### On the mean nearest-neighbour distance, formation energy and band gap of crystals of space group R3m that contain antimony

The table below lists the mean nearest-neighbour distance, formation energy and band gap of 8 crystals of space group R3m that contain antimony, as they were calculated with HSE06 in the unnamed code. The mean atomic mass was derived from the formula of each crystal rather than from the calculations.

```
crystal     mean nearest-neighbour distance (Å)  mean atomic mass (u)  formation energy (eV/atom)  band gap (eV)
Ga3InBSb5                                2.5631                 94.36                       0.010           0.00
Bi7Sb                                    3.0172                198.08                      -0.002           0.00
In2Au2SnSb                               2.8654                144.01                      -0.125           0.00
In2Au2PdSb                               2.7309                141.96                      -0.207           0.00
AlGaIn2Sb4                               2.7078                101.67                      -0.229           0.43
Al2Ga3SbP4                               2.3889                 50.88                      -0.494           0.65
GaCdSbSe                                 2.5701                 95.72                      -0.495           0.88
LaSbO3                                   2.0360                 61.73                      -2.412           4.78
```

Splitting the table into the 4 crystals that contain indium and the rest gave mean values of the band gap of 0.11 eV and 1.58 eV, respectively. As a tendency, the formation energy decreased across the table as the band gap increased.